Listed below are change in volume per atom and distance to the site's neighbours of 10 point defects in crystals that contain germanium. All values were calculated with PBEsol using VASP.

| crystal | crystal structure | defect | change in volume (%) | mean distance to neighbours (Å) |
|---|---|---|---|---|
| Mg4Si2GeSnN8 | P1 | B-doped, cell of 32 atoms | −1.880 | 1.606 |
| SiGe | zinc blende | Co-doped, cell of 32 atoms | −0.895 | 2.284 |
| Zr6Co4Si5Ge | Cm | 16.7% Sc | 0.040 | 3.052 |
| Si2GeN4 | R3m | C-doped, cell of 28 atoms | 1.040 | 1.933 |
| Hf4Ni7Ge6 | Im-3m | 7.14% Pd | 1.054 | 2.537 |
| Ge3PbO8 | Immm | Ga-doped, cell of 24 atoms | 1.080 | 1.983 |
| Ni4Pd3SiGe4 | I4mm | In-doped, cell of 24 atoms | 3.239 | 2.707 |
| Si4Ge | R-3m | 12.5% Mg | 5.473 | 2.700 |
| Ge3N4 | Fd-3m | 16.7% In | 7.112 | 2.049 |
| Si2GeC | Pmn2_1 | 25% In | 10.551 | 2.238 |

Distance to the site's neighbours and change in volume per atom show no clear relation in this table. Of all entries, Si2GeC with 25% In has the largest change in volume per atom (10.551 %) and B-doped Mg4Si2GeSnN8 the smallest (−1.880 %).